Point defects in crystals that contain magnesium: computed substitution energy and maximum gap near the Fermi level

Below are 9 point defects in crystals that contain magnesium with their substitution energy and maximum gap near the Fermi level. The values were calculated with PBEsol, using Quantum ESPRESSO.

```
crystal,crystal structure,defect,substitution energy (eV),max. gap near the Fermi level (eV)
Mg2SiSnO6,R3,"Fe-doped, cell of 40 atoms",4.9,1.30
KMgF3,cubic perovskite,"Ag-doped, cell of 35 atoms",4.3,4.33
MgHfTiO5,C2/m,"La-doped, cell of 48 atoms",4.1,2.25
MgZnTe2,P3m1,"P-doped, cell of 36 atoms",1.5,1.30
MgZn2O3,P-3m1,"Al-doped, +3% biaxial strain in the (0001) plane, cell of 24 atoms",0.9,1.30
Mg4AsCl5,P-62m,"Br-doped, cell of 30 atoms",0.5,2.43
MgZn3O4,P3m1,"F-doped, cell of 32 atoms",0.3,1.05
MgZnO2,P4/mmm,"Li-doped, −1.5% biaxial strain in the (001) plane, cell of 32 atoms",-0.4,2.22
MgSnP2S6,–,"Si-doped, sheet, cell of 30 atoms",-0.7,1.57
```

The maximum gap near the Fermi level is largest for Ag-doped KMgF3 (4.33 eV) and smallest for F-doped MgZn3O4 (1.05 eV). I see no clear link between the maximum gap near the Fermi level and the substitution energy here.

The defects are neutral, and their energies are for atoms exchanged with the pure elements.